Table of volume per atom, shear modulus, elastic constant C44 and elastic constant C12 for crystals that contain tantalum

Below are calculated volume per atom, shear modulus, elastic constant C44 and elastic constant C12 for 20 crystals that contain tantalum. The values come from rev-vdW-DF2 calculations run in CP2K 2026.2.

| crystal | volume per atom (Å³) | shear modulus (GPa) | C44 (GPa) | C12 (GPa) |
|---|---|---|---|---|
| TaCdSe2 (P-6m2) | 23.7 | 19 | 5.25 | 27 |
| Ta3InC (Pm-3m) | 16.2 | 3 | 5.42 | 202 |
| TaMoSe2S2 (P-6m2) | 20.0 | 32 | 11.42 | 52 |
| TaWSe2S2 (P-6m2) | 20.1 | 33 | 11.74 | 50 |
| TaMoSe4 (P-6m2) | 21.7 | 28 | 11.80 | 52 |
| TaMoS4 (P-6m2) | 18.5 | 35 | 12.40 | 66 |
| HfTaSe4 (P-6m2) | 23.2 | 25 | 13.88 | 60 |
| TaWTe4 (P-6m2) | 27.3 | 25 | 14.15 | 35 |
| TaSe2 (CdI2 type) | 22.2 | 29 | 14.58 | 26 |
| TaPtSnS6 (P3m1) | 20.4 | 30 | 16.16 | 45 |
| HfTaGe2 (P4/mmm) | 19.0 | 61 | 31.24 | 148 |
| Ta2Si (antifluorite) | 18.3 | 29 | 38.27 | 146 |
| Ta3Nb (Fm-3m) | 18.0 | 60 | 60.43 | 151 |
| SrTaO3 (cubic perovskite) | 13.1 | 88 | 61.38 | 92 |
| TaAs (I4_1md) | 17.6 | 90 | 82.37 | 153 |
| TaNbN (P4/nmm) | 13.0 | 113 | 88.53 | 173 |
| TaPt2 (I4/mmm) | 16.2 | 75 | 97.46 | 283 |
| TaC (rock salt) | 11.0 | 231 | 187.20 | 126 |
| HfTaC2 (P4/mmm) | 11.6 | 220 | 196.90 | 189 |
| TaB2 (P6/mmm) | 9.1 | 198 | 214.93 | 151 |

TaPt2 marks the upper end of the elastic constant C12 range with 283 GPa, and TaSe2 the lower end with 26 GPa. Elastic constant C12 and volume per atom mostly move in opposite directions in this set. TaPt2 and TaB2 do not follow this: TaPt2 has the higher elastic constant C12 (283 GPa against 151 GPa), but its volume per atom is larger (16.2 Å³ against 9.1 Å³). The 6 crystals that contain selenium have a mean elastic constant C12 of 44 GPa. For the others, the mean is 140 GPa. A similar elastic constant C12 does not imply a similar volume per atom: TaAs has 153 GPa and 17.6 Å³, TaB2 has 151 GPa and 9.1 Å³.